Calculated values (HSE06, the unnamed code) of the minimum direct gap and electron affinity are tabulated for 7 films that contain zirconium. Prior to these calculations, all structures had been relaxed with PBEsol.

```
crystal	crystal structure	film	minimum direct gap (eV)	electron affinity (eV)
Sr2ZrHfO6(100)	I4/m	5.7 Å	5.142	1.29
ZrGe2O6(10-11)	–	12 Å, O at the surface	5.039	3.30
Zr2Ge4SO11(10-11)	–	12 Å, S at the surface	3.901	3.38
ZrTiO4(001)	P2/c	10.2 Å	3.887	3.17
Zr2Ge4SeO11(10-11)	–	12 Å, Se at the surface	3.563	3.31
ZrInAgTe3(010)	P2_1/m	4.1 Å	1.670	4.10
Zr2AuIrSn2(11-20)	R3m	9.0 Å	0.156	4.09
```

A tendency is seen for the electron affinity to be smaller in crystals whose minimum direct gap is larger. ZrGe2O6(10-11) and ZrTiO4(001) run against this. ZrGe2O6(10-11) has the larger minimum direct gap (5.039 eV against 3.887 eV), but its electron affinity, 3.30 eV, is larger than the 3.17 eV of ZrTiO4(001). The minimum direct gap ranges from 0.156 eV for Zr2AuIrSn2(11-20) to 5.142 eV for Sr2ZrHfO6(100).